## Density, Fermi velocity and volume per atom computed for crystals of space group I4/mmm

The table lists density, Fermi velocity and volume per atom for 15 crystals of space group I4/mmm, calculated with PBEsol in GPAW.

```
crystal  density (g/cm³)  mean Fermi velocity (×10⁵ m/s)  volume per atom (Å³)
CaAg3               7.74                            8.23                19.513
TaAl2Ni             8.43                            2.67                14.467
CdHg3              13.31                           11.67                22.283
NbAs2               8.24                            8.11                16.307
Ti3Al               4.38                            2.13                16.171
AgPb3              11.44                           10.02                26.462
AlHg3              11.94                           12.62                21.861
Ni                  9.27                            3.23                10.519
Hf2Ag              12.90                            4.62                19.951
ZrTa2              13.10                            3.70                19.152
RbI3                4.74                            4.72                40.789
NiAgRu2            11.42                            3.51                13.398
TaIn2Ni            11.19                            2.02                17.413
TiW2               14.73                            4.45                15.614
TaGa2Ni            10.86                            2.29                14.496
```

AlHg3 has the highest Fermi velocity in the table, 12.62 ×10⁵ m/s, and TaIn2Ni the lowest, 2.02 ×10⁵ m/s. The volume per atom and the Fermi velocity tend to increase together across the table. Compare TaIn2Ni with NiAgRu2: volume per atom 17.413 Å³ and 13.398 Å³, Fermi velocity 2.02 ×10⁵ m/s and 3.51 ×10⁵ m/s. Here the larger volume per atom comes with the lower Fermi velocity. 5 entries contain nickel. Their Fermi velocity averages 2.74 ×10⁵ m/s, compared with 7.03 ×10⁵ m/s for the others.